The table lists the outward shift of the neighbours, defect formation energy, gap between filled and empty levels and maximum shift of a host atom of 7 tellurium vacancies, calculated with r2SCAN in the unnamed code.

| crystal | crystal structure | defect | mean outward shift of neighbours (Å) | defect formation energy (eV) | gap between filled and empty levels (eV) | max. shift of a host atom (Å) |
|---|---|---|---|---|---|---|
| Zn2TeSe | P-4m2 | Te vacancy, cell of 31 atoms | -0.1 | 3.160 | 1.78 | 0.841 |
| Mg3Cd3Te2S4 | Pm | Te vacancy (site 1 of 2), cell of 47 atoms | -0.3 | 2.274 | 1.63 | 0.773 |
| Bi2Sb4Te9 | – | Te vacancy (site 8 of 9), sheet, cell of 29 atoms | -0.1 | 1.414 | 0.77 | 0.449 |
| MgZn6Te2Se5 | R3m | Te vacancy (next to 4 Zn), cell of 41 atoms | -0.4 | 3.061 | 0.73 | 0.694 |
| Sn3Te2Se | P-3m1 | Te vacancy, cell of 23 atoms | -0.2 | 1.867 | 0.40 | 0.567 |
| MoTeSe | – | Te vacancy (site 2 of 2), sheet, cell of 35 atoms | 0.1 | 1.663 | 0.10 | 0.181 |
| Zn3TeO6 | R3 | Te vacancy, cell of 39 atoms | 0.3 | 12.005 | 0.00 | 0.423 |

The gap between filled and empty levels ranges from 0.00 eV for the Te vacancy in Zn3TeO6 to 1.78 eV for the Te vacancy in Zn2TeSe. As a rule, the gap between filled and empty levels is larger where the maximum shift of a host atom is larger. The Te vacancy in MgZn6Te2Se5 is an exception: its maximum shift of a host atom is larger than that of the Te vacancy in Bi2Sb4Te9 (0.694 Å against 0.449 Å), yet its gap between filled and empty levels is smaller (0.73 eV against 0.77 eV).

Only neutral defects are considered, and atoms are exchanged with the pure elements in computing their energies.